Zinc-doped crystals compared by distance to the site's neighbours and maximum gap near the Fermi level

Each row of the table is one of 11 zinc-doped crystals, and the columns give the distance to the site's neighbours and maximum gap near the Fermi level. These values were obtained by calculation with PBEsol in VASP.

```
crystal     crystal structure                                                               defect  mean distance to neighbours (Å)  max. gap near the Fermi level (eV)
AlP                     I-4m2    Zn-doped, −2% biaxial strain in the (001) plane, cell of 32 atoms                            2.337                                 1.2
AlGa2Sb3                I-4m2    Zn-doped, −1% biaxial strain in the (001) plane, cell of 30 atoms                            2.600                                 0.5
Al2B3N5                    Cm                                           Zn-doped, cell of 30 atoms                            1.936                                 2.7
AlAs                     Imm2  Zn-doped, −1.5% biaxial strain in the (110) plane, cell of 32 atoms                            2.424                                 1.1
Al3BAs4                  Amm2                                           Zn-doped, cell of 32 atoms                            2.494                                 0.8
Al4InAs2P3               Imm2                                           Zn-doped, cell of 30 atoms                            2.379                                 1.2
Al4Sb3As                P-43m                                           Zn-doped, cell of 32 atoms                            2.575                                 0.7
Li3AlGa2O6               C2/m                                           Zn-doped, cell of 48 atoms                            2.153                                 3.7
AlGa2P3                  P3m1                                           Zn-doped, cell of 24 atoms                            2.339                                 1.3
Al4Sb2AsP                 R3m                                           Zn-doped, cell of 32 atoms                            2.460                                 0.6
Sb4Te4SeS                   –                                    Zn-doped, sheet, cell of 20 atoms                            2.957                                 0.7
```

For distance to the site's neighbours, the table runs from 1.936 Å for Zn-doped Al2B3N5 up to 2.957 Å for Zn-doped Sb4Te4SeS. Sort the rows by maximum gap near the Fermi level and the distance to the site's neighbours mostly drops as you go, so a larger maximum gap near the Fermi level usually means a smaller distance to the site's neighbours. Not every pair follows this rule. Zn-doped Al4Sb3As has a larger maximum gap near the Fermi level than Zn-doped Al4Sb2AsP (0.7 eV against 0.6 eV), yet its distance to the site's neighbours is larger: 2.575 Å against 2.460 Å. Averaged over the 4 crystals that contain antimony, the distance to the site's neighbours is 2.648 Å, compared with 2.295 Å for the remaining crystals.